Bulk modulus, volume per atom and elastic constant C13 for a set of crystals that contain yttrium

The following table covers 9 crystals that contain yttrium. The bulk modulus, volume per atom and elastic constant C13 given there were calculated in UPET with PET-OMat-S.

```
crystal	structure	bulk modulus (GPa)	volume per atom (Å³)	C13 (GPa)
YIn4N5	I4/mmm	156.3	13.458	115.3
YNbC2	R-3m	195.2	13.315	112.9
Y2O3	P-3m1	141.4	13.747	98.1
Y3AlIn2N6	P31m	117.9	16.142	93.8
YGaN2	R3m	113.5	15.189	92.3
Y2ScAlIn4N8	P3m1	121.2	15.775	88.7
YFeBi2O6	R3	91.5	14.478	48.6
YScGe	I4/mmm	66.7	23.428	39.3
CsY2AsC	P4mm	25.8	34.857	4.8
```

The highest elastic constant C13 belongs to YIn4N5 (115.3 GPa), and the lowest elastic constant C13 to CsY2AsC (4.8 GPa). The elastic constant C13 and the bulk modulus tend to rise together: crystals with a higher elastic constant C13 mostly show a higher bulk modulus. This does not hold for YIn4N5 and YNbC2. The elastic constant C13 of YIn4N5 is higher, at 115.3 GPa against 112.9 GPa, but its bulk modulus is lower, at 156.3 GPa against 195.2 GPa. Taking separately the 4 crystals that contain nitrogen, I find a mean elastic constant C13 of 97.5 GPa, compared with 60.7 GPa for the other crystals.